Computed surface energy and mean nearest-neighbour distance for films with (001) faces

Calculated values of surface energy and mean nearest-neighbour distance are given below for 12 films with (001) faces. All calculations were performed with PET-OMat-S in UPET.

| crystal | crystal structure | film | surface energy (J/m²) | mean nearest-neighbour distance (Å) |
|---|---|---|---|---|
| SrCaSi(001) | Pnma | 13.5 Å | 0.6 | 3.055 |
| AlAg(001) | I4_1/amd | 8.4 Å | 0.9 | 2.856 |
| Pd(001) | fcc | 9.9 Å | 1.5 | 2.775 |
| ScSe(001) | rock salt | 16.2 Å | 0.2 | 2.707 |
| ReW2(001) | Fmmm | 6.6 Å | 3.2 | 2.661 |
| ZrHfSi2(001) | P2_1/c | 12.2 Å | 2.0 | 2.573 |
| CrAl2FeGe2(001) | P-4m2 | 17.2 Å | 1.2 | 2.543 |
| TiSi2(001) | Cmcm | 5.3 Å | 1.7 | 2.489 |
| Ga3Fe(001) | P4_2/mnm | 9.9 Å | 1.5 | 2.418 |
| Co2SbAsS2(001) | P2_1 | 5.7 Å | 0.7 | 2.263 |
| CaMoO4(001) | I4_1/a | 5.8 Å | 0.4 | 1.869 |
| TiO2(001) | C2/m | 12.5 Å | 0.4 | 1.867 |

The highest surface energy in the table is found for ReW2(001) (3.2 J/m²), the lowest for ScSe(001) (0.2 J/m²). No consistent tendency links the surface energy to the mean nearest-neighbour distance among the listed crystals.